## Crystals that contain cadmium: volume per atom, formation energy and minimum direct gap

This table lists volume per atom, formation energy and minimum direct gap for 11 crystals that contain cadmium. All values were calculated with PBEsol in VASP.

```
crystal      structure  volume per atom (Å³)  formation energy (eV/atom)  minimum direct gap (eV)
CdSiO3            C2/m                  10.8                     -1.9969                     1.71
Zn7CdO8           P3m1                  12.3                     -1.4119                     0.15
Cd4SiSnO8         C2/m                  13.0                     -1.5340                     0.31
CdHgO2            R-3m                  16.5                     -0.7338                     0.33
CdPbO2          P2_1/m                  18.9                     -0.9547                     0.89
Zn6Cd2Se3S5       P3m1                  21.7                     -0.6896                     0.77
Zn2CdTe2Se          Cm                  27.9                     -0.4527                     0.69
K2CdPbCl6       P4/mmm                  31.5                     -1.4223                     2.32
Cd3Te2Se            Cm                  32.1                     -0.4308                     0.47
Cd2PbTe2Se        Imm2                  35.7                     -0.3163                     1.04
Cd3PbTe4           R3m                  36.9                     -0.2934                     0.98
```

A higher formation energy tends to go with a larger volume per atom. CdHgO2 and K2CdPbCl6 are one exception to this. The formation energy of CdHgO2 is higher (-0.7338 eV/atom against -1.4223 eV/atom). Its volume per atom is smaller (16.5 Å³ against 31.5 Å³).